Using the unnamed code with r2SCAN, we computed the minimum direct gap and effective electron mass for a set of 14 crystals of three elements, listed in the table that follows.

```
crystal                    minimum direct gap (eV)  electron mass (mₑ)
Al2GeSe (I-42d)                              1.729                 0.3
Al2InP3 (P3m1)                               2.421                 0.3
Al3InN4 (P3m1)                               1.858                 0.3
BaHgSe2 (R-3m)                               2.724                 0.4
Sr3Sn2O7 (I4/mmm)                            3.446                 0.3
Zn2SeO (P-4m2)                               0.965                 0.1
Zn3CdS4 (P3m1)                               2.091                 0.2
YGa2N3 (P3m1)                                1.790                 0.2
CaSnO3 (cubic perovskite)                    3.617                 0.2
Y3AlO6 (R3)                                  5.318                 0.6
CaZn3O4 (R3m)                                1.480                 0.3
Sr3Hf2O7 (I4/mmm)                            4.414                 0.5
TaCu3S4 (I-42m)                              0.913                 0.5
YCuTe2 (I-42d)                               1.463                 1.4
```

In this table, the minimum direct gap and the effective electron mass show no clear relation to each other. The 6 crystals that contain oxygen have a mean minimum direct gap of 3.207 eV, compared with 1.874 eV for the rest.